Calculations with revPBE in Quantum ESPRESSO gave the minimum direct gaps of 16 crystals that contain gallium. These values are collected in the table. The structures used here come from an earlier relaxation with PBEsol. Unlike the other columns, the mean atomic mass is fixed by the formula. It was not calculated.

| crystal | structure | minimum direct gap (eV) | mean atomic mass (u) |
|---|---|---|---|
| GaInO3 | R32 | 1.97 | 46.5 |
| YScGaN3 | Cm | 0.98 | 40.9 |
| Sc5GaN6 | P-6m2 | 1.66 | 31.5 |
| AlGa2N3 | P6_3mc | 2.64 | 34.7 |
| ScGaO3 | C2/m | 3.68 | 32.5 |
| Al4GaIn3O12 | R3 | 2.87 | 35.7 |
| AlGa2AsP2 | I-4m2 | 1.51 | 50.5 |
| YAl2GaN4 | Pmm2 | 0.85 | 33.6 |
| GaAlP2 | P3m1 | 1.72 | 39.7 |
| Sc2GaN3 | Immm | 1.78 | 33.6 |
| AlGaAu6F12 | R-3m | 0.17 | 75.3 |
| Ga2O3 | C2/m | 2.50 | 37.5 |
| AlGaIn2As4 | Cm | 0.24 | 78.3 |
| GaSb | wurtzite | 0.17 | 95.7 |
| Al2GaAs2P | P3m1 | 1.53 | 50.8 |
| Al2GaInO6 | R3 | 3.26 | 33.5 |

In most pairs of crystals, the one with the higher mean atomic mass has the smaller minimum direct gap. Check GaInO3 and YAl2GaN4 for yourself. GaInO3 has the higher mean atomic mass (46.5 u, against 33.6 u for YAl2GaN4), yet its minimum direct gap (1.97 eV) is larger than that of YAl2GaN4 (0.85 eV). The crystals that contain oxygen number 5. They have a mean minimum direct gap of 2.86 eV. For the rest it is 1.20 eV.